Films with (010) faces: ionisation energy and minimum direct gap

The table lists the ionisation energy and minimum direct gap of 17 films with (010) faces, calculated with r2SCAN in the unnamed plane-wave code.

```
crystal            crystal structure                     film  ionisation energy (eV)  minimum direct gap (eV)
HfSiO4(010)                     Cmmm                   13.0 Å                    7.49                     2.17
Zr3HfO8(010)                    Immm                   10.4 Å                    7.19                     3.17
SrSnS3(010)                     Pnma                    3.9 Å                    6.79                     3.05
Ag2O3(010)                      Fdd2                    9.7 Å                    6.78                     0.50
In2O3(010)                      Pbcn                    8.3 Å                    6.52                     0.79
Li3Al2GaO6(010)                 C2/m                    8.5 Å                    6.29                     4.11
Nb2O5(010)                      Pmmn                    6.4 Å                    6.09                     3.25
GaIn3P4(010)                      Cm                    4.1 Å                    5.66                     2.35
Ag2S3(010)                      Fdd2                   12.3 Å                    5.52                     1.78
AlGaInAs3(010)                     –  10 Å, As at the surface                    5.31                     1.40
SrS3(010)                       Aea2                   16.1 Å                    5.13                     1.49
YSc3Al2In3N9(010)                  –   7 Å, Al at the surface                    4.80                     1.40
ScAlN2(010)                   Pna2_1                    3.4 Å                    4.46                     2.49
NaHO(010)                     P2_1/m                    5.1 Å                    4.45                     3.10
Ge2SnC3(010)                    Imm2         20.0 Å, H-capped                    4.34                     1.84
SrSnS2(010)                   P2_1/c                   17.5 Å                    4.05                     1.99
Sr2ZnBiP(010)                 P2_1/m                    6.7 Å                    3.87                     0.98
```

The minimum direct gap does not follow the ionisation energy in any clear way here. The ionisation energy hardly differs between SrSnS3(010) (6.79 eV) and Ag2O3(010) (6.78 eV), while the minimum direct gap does (3.05 eV against 0.50 eV).